**Computed values of minimum direct gaps across crystals that contain sulfur**

The table below lists the minimum direct gaps of 10 crystals that contain sulfur, calculated with G0W0@r2SCAN in VASP. The crystal structures used in these calculations had previously been relaxed with HSE06. The mean atomic mass requires no calculation of the crystal, as it is fixed by the chemical formula.

```
crystal    structure  minimum direct gap (eV)  mean atomic mass (u)
Cu2ZnSnS4        I-4                      0.9                    55
Ge2Bi2S5          Cm                      1.1                    80
CdPb5S6         C2/m                      1.4                   112
GaCuS2         I-42d                      1.7                    49
Ag2GeS3       Cmc2_1                      1.8                    64
CdS             P3m1                      2.0                    72
ZnGeS3           R-3                      2.3                    47
ZnS             P3m1                      3.4                    49
Mg5CdS6         C2/m                      3.5                    36
MgS             P3m1                      5.3                    28
```

The largest minimum direct gap in the table belongs to MgS (5.3 eV), the smallest to Cu2ZnSnS4 (0.9 eV). In general, the mean atomic mass is lower where the minimum direct gap is larger, with some exceptions. Not every pair follows the trend, however. CdPb5S6 has a larger minimum direct gap than Cu2ZnSnS4, with 1.4 eV compared with 0.9 eV, but its mean atomic mass of 112 u is higher than the 55 u of Cu2ZnSnS4.